## Crystals that contain oxygen and their computed Poisson's ratio, shear modulus and density

Here we gather the calculated Poisson's ratio, shear modulus and density of 12 crystals that contain oxygen. Every value was obtained with LDA using VASP 6.6.1.

| crystal | structure | Poisson's ratio | shear modulus (GPa) | density (g/cm³) |
|---|---|---|---|---|
| KTaO3 | cubic perovskite | 0.2456 | 133.8 | 7.16 |
| WO3 | P4/nmm | 0.2847 | 105.8 | 7.03 |
| Hf2GeSnO8 | Immm | 0.3033 | 104.8 | 8.25 |
| Mg4CdO5 | Immm | 0.2442 | 104.8 | 4.88 |
| ZrSnO3 | cubic perovskite | 0.3072 | 80.1 | 6.20 |
| TiPbO4 | Cmmm | 0.3309 | 74.0 | 7.43 |
| LuGaO3 | R3c | 0.3128 | 72.7 | 8.96 |
| CdO | rock salt | 0.3547 | 52.6 | 8.45 |
| NiO | zinc blende | 0.4564 | 16.7 | 6.11 |
| CdO | zinc blende | 0.4377 | 15.3 | 6.76 |
| LiInTeO | Pmm2 | 0.3524 | 13.1 | 5.49 |
| Cu2O | Pn-3m | 0.4846 | 4.6 | 6.50 |

If we order the crystals by shear modulus, we see that those with a higher shear modulus mostly have a lower Poisson's ratio, though not in every case. Compare NiO with LiInTeO: NiO has the higher shear modulus, 16.7 GPa against 13.1 GPa, while its Poisson's ratio of 0.4564 is higher than the 0.3524 of LiInTeO. Of all the crystals in the table, KTaO3 has the highest shear modulus, at 133.8 GPa, whereas Cu2O has the lowest shear modulus, at 4.6 GPa.